## Crystals of space group I-42d that contain phosphorus: lattice parameter a and density

The table lists lattice parameter a and density for 8 crystals of space group I-42d that contain phosphorus, calculated with optB88-vdW in SIESTA. The mean atomic mass column comes from the chemical formula, not from the calculations.

| crystal | a (Å) | density (g/cm³) | mean atomic mass (u) |
|---|---|---|---|
| CdPbP2 | 6.0968 | 5.59 | 95.39 |
| GePbP2 | 6.9130 | 5.65 | 85.44 |
| CdSnP2 | 6.0101 | 4.56 | 73.27 |
| GeSnP2 | 6.7805 | 4.35 | 63.32 |
| CdGeP2 | 5.8430 | 4.34 | 61.75 |
| SiSnP2 | 6.6967 | 3.82 | 52.19 |
| ZnSiP2 | 5.4558 | 3.27 | 38.85 |
| CuSiP2 | 5.3520 | 3.43 | 38.39 |

As a rule, the density is higher in crystals whose lattice parameter a is larger. The tendency does not hold for GeSnP2 and CdPbP2. Despite a larger lattice parameter a (6.7805 Å against 6.0968 Å), GeSnP2 has a lower density, 4.35 g/cm³ against 5.59 g/cm³. The 3 crystals that contain germanium have a mean lattice parameter a of 6.5122 Å. The others average 5.9223 Å.